Table of densities for crystals that contain boron

For 9 crystals that contain boron, we report the densities as obtained from calculations with PBE, run in VASP. The mean atomic mass in the table is not a result of the calculations but follows directly from the chemical formula.

\begin{tabular}{lrrr}
\hline
crystal & structure & density (g/cm³) & mean atomic mass (u) \\
\hline
SrB & P4/nmm & 3.8 & 49.22 \\
Ru4B & Pm-3m & 10.6 & 83.02 \\
B3As & Cu3Au type & 4.6 & 26.84 \\
Be2B3 & Cmmm & 2.2 & 10.09 \\
PdB3 & P4/mmm & 5.9 & 34.71 \\
TlBTe2 & P4/mmm & 7.2 & 117.60 \\
B2As & C2/m & 4.4 & 32.18 \\
Ca2PbB & P4/mmm & 5.0 & 74.54 \\
CsB2P3 & P-3m1 & 4.0 & 41.24 \\
\hline
\end{tabular}

A higher mean atomic mass mostly goes together with a higher density in this set, with some exceptions. One departure from this trend is SrB: its mean atomic mass of 49.22 u is higher than that of B3As (26.84 u), yet its density, 3.8 g/cm³, is lower than the 4.6 g/cm³ of B3As. The lower density of SrB despite its heavier atoms comes down to the space they occupy. Each atom of SrB has 21.27 Å³ of volume, compared with 9.69 Å³ for B3As, and because density is mean atomic mass over volume per atom, the extra room outweighs the extra mass. The density is highest for Ru4B, with 10.6 g/cm³, and lowest for Be2B3, with 2.2 g/cm³.